This table holds the density of states near the Fermi level and change in volume per atom for 12 point defects in crystals that contain bismuth. None of it is measured: the numbers were computed with PBE, using VASP 6.6.1.

```
crystal   crystal structure                                           defect  DOS within 0.4 eV of the Fermi level (states/eV per atom)  change in volume (%)
Ga2BiSb                 R3m                                           25% Te                                                      0.182                  1.03
InBi                 P4/nmm  25% Sn, +0.5% biaxial strain in the (001) plane                                                      0.484                 -3.32
La2Bi                I4/mmm                       Ta-doped, cell of 30 atoms                                                      1.146                 -2.83
Bi                     R-3m                                         12.5% Pb                                                      0.434                 -2.85
Sr4Bi3                I-43d                                         16.7% In                                                      0.534                  0.93
NaYBi                I4/mmm                                           10% Mg                                                      0.567                  0.02
RuBiO3                  R3c                                          8.33% P                                                      0.594                  7.09
GaInBiAs               Pmm2                                           25% Sn                                                      0.189                  1.42
In2Bi3Sb              P-6m2                       Ge-doped, cell of 24 atoms                                                      0.577                 -1.27
PdBi              NiAs type                                         12.5% Sb                                                      0.499                 -1.19
In2Pd2Bi               P3m1                                           25% Pb                                                      0.458                  3.05
La4Bi3                I-43d                                         8.33% Mg                                                      1.067                  0.13
```

In this table, the change in volume per atom and the density of states near the Fermi level show no clear relation to each other. Of all the entries, RuBiO3 with 8.33% P has the largest change in volume per atom, at 7.09 %, and InBi with 25% Sn has the smallest, at -3.32 %.